Calculated surface energy and mean nearest-neighbour distance for films that contain zinc

Below are surface energy and mean nearest-neighbour distance of 10 films that contain zinc. All values come from SevenNet-l3i5 calculations in SevenNet.

```
crystal          crystal structure   film  surface energy (J/m²)  mean nearest-neighbour distance (Å)
MnZn2Cu(110)                P4/mmm  7.7 Å                  1.212                                 2.60
MgZnO2(11-20)                 P3m1  8.2 Å                  1.104                                 1.95
InGaZnO4(11-20)                R3m  8.3 Å                  0.961                                 1.97
ZnAl2Ga2Pt(010)                R3m  6.3 Å                  0.928                                 2.54
ZnAl(11-20)                   R-3m  8.6 Å                  0.758                                 2.66
ZnCdO2(100)                 Pmn2_1  6.8 Å                  0.682                                 1.99
SrZnAsF(100)                P4/nmm  6.1 Å                  0.595                                 2.45
MgZnF4(100)                P-42_1m  7.1 Å                  0.532                                 1.98
Zn4Te2SeS(010)                  Cm  8.3 Å                  0.248                                 2.43
ZnHg2Se2S(010)                  Cm  6.3 Å                  0.216                                 2.46
```

- ZnAl(11-20) has the largest mean nearest-neighbour distance in the table, 2.66 Å. The smallest mean nearest-neighbour distance, 1.95 Å, belongs to MgZnO2(11-20).
- The surface energy varies without clear regard to the mean nearest-neighbour distance.
- InGaZnO4(11-20) and MgZnF4(100) have nearly the same mean nearest-neighbour distance (1.97 Å and 1.98 Å) but clearly different surface energy (0.961 J/m² and 0.532 J/m²).